Table of crystals of space group I4_1/amd that contain sulfur with lattice parameter a and density

Below are 6 crystals of space group I4_1/amd that contain sulfur. Their lattice parameter a and density were calculated with PET-OMat-S. The program was UPET. The mean atomic mass is not a result of the calculations. It follows from the formula.

```
crystal,a (Å),mean atomic mass (u),density (g/cm³)
TiSiS4,8.03,34.0,2.87
ZrSiS4,8.38,41.3,3.17
HfSiS4,8.30,55.8,4.37
SrAg2S2,6.17,73.5,4.98
AgSbS2,5.50,73.4,5.67
LuAgS2,5.34,86.7,6.73
```

Compare the lattice parameter a with the density. Where the lattice parameter a is larger, the density tends to be lower. An exception is ZrSiS4. Its lattice parameter a of 8.38 Å is larger than the 8.03 Å of TiSiS4. Its density of 3.17 g/cm³ is higher than the 2.87 g/cm³ of TiSiS4.

The lattice parameter a has no steady trend in the series TiSiS4 8.03 Å, ZrSiS4 8.38 Å, HfSiS4 8.30 Å. Here one element is replaced by heavier members of its group. ZrSiS4 has the largest lattice parameter a, with 8.38 Å. LuAgS2 has the smallest, with 5.34 Å. Group the crystals by whether they contain silicon. There are 3 that do, with a mean lattice parameter a of 8.24 Å. The others have a mean lattice parameter a of 5.67 Å.